Below you'll find the maximum atomic spin moment and band gap on the k-point mesh of 16 crystals that contain germanium. Everything was calculated in VASP at the PBE+U level. Gaps under 0.1 eV are given as zero. The mean atomic mass is fixed by the formula alone and isn't an output of the calculations.

\begin{tabular}{lrrrr}
\hline
crystal & structure & max. spin moment of an atom (μB) & mean atomic mass (u) & gap on the k-point mesh (eV) \\
\hline
MnCoGe2O6 & C2/c & 4.63 & 36 & 1.3 \\
VMnGeO4 & I2\_12\_12\_1 & 4.61 & 35 & 0.2 \\
Zn7FeGe4O16 & P-1 & 3.75 & 38 & 1.2 \\
CsVGeO4 & Pnma & 1.86 & 46 & 1.9 \\
GdMn6GaGe5 & P6mm & 7.03 & 71 & 0.0 \\
Cs2Mn3GeF12 & R-3m & 4.67 & 41 & 2.4 \\
MnAlGeO4 & Pnma & 4.56 & 31 & 0.3 \\
GdNiSi2Ge & P2/m & 6.90 & 69 & 0.0 \\
GdMgGe2 & I4\_1/amd & 6.94 & 82 & 0.0 \\
EuIr6Ge4 & P-6m2 & 6.67 & 145 & 0.0 \\
CdFe2GeO5 & P2\_1/m & 3.76 & 42 & 1.2 \\
Ca3FeGe2O8 & C2/c & 3.74 & 32 & 2.4 \\
Gd2Ag2Ge3 & P2\_1/m & 6.95 & 107 & 0.0 \\
EuGa2Fe6Ge4 & P6/mmm & 6.72 & 71 & 0.0 \\
Gd2Ni3SiGe & P2\_1/c & 6.96 & 84 & 0.0 \\
Gd3Ag4Ge & I4/mcm & 6.97 & 122 & 0.0 \\
\hline
\end{tabular}

The largest maximum atomic spin moment in the table belongs to GdMn6GaGe5, at 7.03 μB, and the smallest to CsVGeO4, at 1.86 μB. Band gap on the k-point mesh and maximum atomic spin moment mostly pull in opposite directions in this table.

Cs2Mn3GeF12 and Zn7FeGe4O16 don't follow the trend. The band gap on the k-point mesh of Cs2Mn3GeF12 is 2.4 eV, that of Zn7FeGe4O16 1.2 eV, yet Cs2Mn3GeF12 has the larger maximum atomic spin moment: 4.67 μB against 3.75 μB. Of the crystals listed, 7 contain oxygen. Their maximum atomic spin moment averages 3.84 μB, against 6.65 μB for the remaining ones.

These calculations don't show which of the crystals can be made. A few of them are known only on paper.